### Volume per atom, maximum zone-centre phonon frequency without LO shift and formation energy for crystals that contain indium

The volume per atom, maximum zone-centre phonon frequency without LO shift and formation energy below were calculated for 9 crystals that contain indium with PET-MAD-S 1.6, using UPET 0.3.1. Unlike the other columns, mean atomic mass is taken from the formula rather than calculated.

```
crystal        structure  volume per atom (Å³)  max. phonon at Γ, no LO shift (cm⁻¹)  formation energy (eV/atom)  mean atomic mass (u)
ScIn2BN4            P3m1                 13.07                                  1177                     -0.3763                    43
InN          zinc blende                 15.59                                   458                     -0.1131                    64
InCu2N              Cmcm                 16.66                                   776                      0.3780                    64
In5As2P2N            R3m                 24.52                                   521                     -0.1957                    80
AlIn2As2P          I-4m2                 25.58                                   361                     -0.4486                    73
CsRbInAgCl6        F-43m                 28.69                                   292                     -1.6694                    65
In6BiSb            P-6m2                 30.31                                   103                      0.1350                   127
AlGa2In3Sb6         P3m1                 32.04                                   316                     -0.2105                   103
GaIn4Sb5            Imm2                 33.71                                   201                     -0.2300                   114
```

By and large, the crystals with the higher maximum zone-centre phonon frequency without LO shift are those with the smaller volume per atom. Compare InCu2N with InN. With 776 cm⁻¹, InCu2N has the higher maximum zone-centre phonon frequency without LO shift (against 458 cm⁻¹), yet its volume per atom of 16.66 Å³ is larger than the 15.59 Å³ of InN. Mean maximum zone-centre phonon frequency without LO shift: 733 cm⁻¹ for the 4 crystals that contain nitrogen, 255 cm⁻¹ for the rest. Maximum zone-centre phonon frequency without LO shift ranges from 103 cm⁻¹ for In6BiSb to 1177 cm⁻¹ for ScIn2BN4.